**Point defects in crystals that contain oxygen: gap between filled and empty levels and maximum atomic spin moment**

In this section we look at 7 point defects in crystals that contain oxygen, whose gap between filled and empty levels and maximum atomic spin moment were calculated with HSE06 in VASP 6.6.1 and are given in the table below. Before these calculations were made, the crystal structures had been relaxed with a different method, r2SCAN+rVV10.

```
crystal  crystal structure                       defect  gap between filled and empty levels (eV)  max. spin moment of an atom (μB)
PbO                 P4/nmm   In-doped, cell of 32 atoms                                     1.299                             0.277
SrBi2O4               C2/m    P-doped, cell of 28 atoms                                     1.445                             0.351
CuSiO3                Pmma                     12.5% Sn                                     3.473                             0.752
MoO3                  Pnma                       25% Ag                                     0.081                             0.839
NiH2O2               P-3m1  H vacancy, cell of 44 atoms                                     0.000                             1.732
HgO                 P3_221                     16.7% Co                                     1.575                             2.696
CrClO                 Pmmn  O vacancy, cell of 23 atoms                                     1.685                             2.928
```

In this table, the gap between filled and empty levels and the maximum atomic spin moment show no clear relation to each other. The maximum atomic spin moment is largest for the O vacancy in CrClO, where it reaches 2.928 μB, and smallest for In-doped PbO, where it comes to 0.277 μB.